What follows is a table of 12 crystals that contain boron. For each, the band gap, transverse speed of sound and elastic constant C33 come from calculations with PBE, carried out in the unnamed plane-wave code.

```
crystal    structure  band gap (eV)  transverse speed of sound (km/s)  C33 (GPa)
BP          wurtzite           1.08                             7.417        450
HfB2          P6/mmm           0.00                             4.673        448
Zr3NbB8       P6/mmm           0.00                             5.950        416
AlBO3           R-3c           5.86                             6.205        316
LaLuRh6B4     P6/mmm           0.00                             3.244        311
GaBO3           R-3c           3.80                             4.535        255
VBO3            R-3c           0.00                             4.841        231
InBO3           R-3c           2.63                             3.571        174
AlBSb2           R3m           0.00                             2.888        154
In2BSb2P        P3m1           0.00                             2.144        114
InBSb2           R3m           0.00                             1.929        113
ScBS3           R-3c           1.35                             3.554         82
```

Crystals with a higher elastic constant C33 tend to have a higher transverse speed of sound as well. One exception is HfB2. Its elastic constant C33 of 448 GPa is higher than the 316 GPa of AlBO3, but its transverse speed of sound, at 4.673 km/s, is lower than that of AlBO3, at 6.205 km/s. Another case of this kind involves LaLuRh6B4 and VBO3. With a higher elastic constant C33 of 311 GPa against 231 GPa for VBO3, LaLuRh6B4 might be expected to follow the tendency, yet its transverse speed of sound of 3.244 km/s is lower than the 4.841 km/s found for VBO3. No crystal here exceeds BP in transverse speed of sound, which reaches 7.417 km/s, and none falls below InBSb2, at 1.929 km/s.